Computed density of states near the Fermi level and maximum atomic spin moment of selected films that contain palladium

For 13 films that contain palladium, density of states near the Fermi level and maximum atomic spin moment were computed at the PBE level using VASP and are summarized in the table.

| crystal | crystal structure | film | DOS within 0.2 eV of the Fermi level (states/eV per atom) | max. spin moment of an atom (μB) |
|---|---|---|---|---|
| FeCo2Ni2Pd(001) | – | 12 Å, Pd at the surface | 1.05 | 2.72 |
| Ni3Pd2(001) | C2/m | 16.4 Å | 1.59 | 0.87 |
| FeCoPd2(110) | Pmmm | 8.7 Å | 0.96 | 3.08 |
| Co2Pd(10-10) | P6_3/mmc | 7.2 Å | 1.42 | 2.04 |
| Co2Ni2PdPt(001) | – | 13 Å, Pd at the surface | 1.28 | 1.90 |
| Co3Ag2Pd(11-20) | – | 8 Å, Pd at the surface | 1.19 | 1.95 |
| NiPdPt2(110) | Pmmm | 8.9 Å | 1.69 | 0.89 |
| NiPd(100) | C2/m | 17.4 Å | 1.60 | 0.88 |
| FeCo2Pd(110) | P4mm | 5.6 Å | 1.01 | 3.01 |
| Fe3CoPd(0001) | – | 8 Å, Pd at the surface | 1.00 | 2.88 |
| FePd3(111) | Cu3Au type | 6.7 Å | 0.97 | 3.33 |
| Co6Pd(100) | C2/m | 12.6 Å | 1.14 | 1.89 |
| Fe3Co2Pd(100) | Cmmm | 4.0 Å | 0.93 | 3.05 |

- The maximum atomic spin moment of FePd3(111), 3.33 μB, is the maximum of the set. The minimum, 0.87 μB, belongs to Ni3Pd2(001).
- Crystals with a larger maximum atomic spin moment tend to have a lower density of states near the Fermi level.
- Compared with Co6Pd(100), Co2Pd(10-10) has a larger maximum atomic spin moment (2.04 μB against 1.89 μB), while its density of states near the Fermi level is higher (1.42 states/eV per atom against 1.14 states/eV per atom).
- A further deviation occurs for NiPdPt2(110) and Ni3Pd2(001). With maximum atomic spin moment values of 0.89 μB and 0.87 μB, NiPdPt2(110) has the larger maximum atomic spin moment, yet its density of states near the Fermi level (1.69 states/eV per atom) is higher than that of Ni3Pd2(001) (1.59 states/eV per atom).
- The maximum atomic spin moment averages 3.01 μB over the 6 entries that contain iron and 1.49 μB over all other entries.